Listed here are 13 crystals that contain antimony with their band gaps, calculated at the HSE06@PBE level using GPAW 26.7.0. The geometry of each crystal comes from a prior relaxation with r2SCAN. Unlike the other columns, the mean atomic mass was not calculated but derived from the formula of each crystal.

```
crystal             mean atomic mass (u)  band gap (eV)
GaAlSb2 (P-4m2)                       85            1.0
Al2GaBSb4 (Cm)                        78            0.6
Ga4In2SbAs3P2 (P1)                    76            0.9
Al5GaSb5As (Pmm2)                     74            1.3
Ga3InSbP3 (Cm)                        67            1.1
Al5InSb2As4 (Pm)                      66            1.3
Al3SbAs2 (Cm)                         59            1.7
TaSbO5 (P2/m)                         55            2.7
Al5SbAs3P (Cm)                        51            1.4
Mg2TaSb3O12 (Cmm2)                    44            3.8
Al12Sb2AsP9 (Cm)                      38            1.2
Al12SbAs2P9 (Cm)                      36            1.6
AlSbO4 (I-4)                          35            5.0
```

AlSbO4 has the largest band gap in the table, at 5.0 eV, while Al2GaBSb4 has the smallest, at 0.6 eV. The table shows a general trend of lower mean atomic masses in crystals with larger band gaps. Compared with Al12Sb2AsP9, Al3SbAs2 has a larger band gap, 1.7 eV against 1.2 eV. Its mean atomic mass, however, is higher: 59 u for Al3SbAs2 and 38 u for Al12Sb2AsP9. The mean band gap is 3.8 eV for the 3 crystals that contain oxygen and 1.2 eV for the others.